**Grüneisen parameter, mean nearest-neighbour distance and heat capacity at 300 K: crystals with the antifluorite structure**

This table holds calculated Grüneisen parameter, mean nearest-neighbour distance and heat capacity at 300 K for 14 crystals with the antifluorite structure. The method is PBEsol, and the program is Quantum ESPRESSO 7.5.

| crystal | Grüneisen parameter at 300 K | mean nearest-neighbour distance (Å) | isobaric heat capacity at 300 K (J/(K·mol of atoms)) |
|---|---|---|---|
| Rb2Te | 1.310 | 3.6507 | 25.54 |
| K2Pt | 1.159 | 3.2192 | 25.20 |
| In2Pt | 1.925 | 2.7506 | 25.04 |
| Ga2Au | 1.872 | 2.6321 | 24.99 |
| Mg2Pb | 1.491 | 2.9588 | 24.50 |
| Ca2Si | 1.205 | 3.0701 | 23.79 |
| Pd2Si | 2.027 | 2.4497 | 23.48 |
| Al2Au | 1.661 | 2.5988 | 23.36 |
| Al2Pt | 1.528 | 2.5516 | 23.16 |
| Ir2P | 2.449 | 2.3957 | 23.12 |
| Li2Te | 1.167 | 2.7920 | 22.97 |
| Al2Cu | 1.530 | 2.4760 | 22.93 |
| Be2B | 1.103 | 1.9717 | 15.49 |
| Be2C | 1.269 | 1.8663 | 12.65 |

The mean nearest-neighbour distance ranges from 1.8663 Å for Be2C up to 3.6507 Å for Rb2Te. Crystals with a higher heat capacity at 300 K mostly have a larger mean nearest-neighbour distance too.

Pd2Si and Li2Te go against this. Pd2Si has the higher heat capacity at 300 K, 23.48 J/(K·mol of atoms) to 22.97 J/(K·mol of atoms), while its mean nearest-neighbour distance of 2.4497 Å is smaller than the 2.7920 Å of Li2Te. Rb2Te (heat capacity at 300 K 25.54 J/(K·mol of atoms)) and In2Pt (heat capacity at 300 K 25.04 J/(K·mol of atoms)) are nearly level in heat capacity at 300 K. In mean nearest-neighbour distance they differ clearly, 3.6507 Å against 2.7506 Å.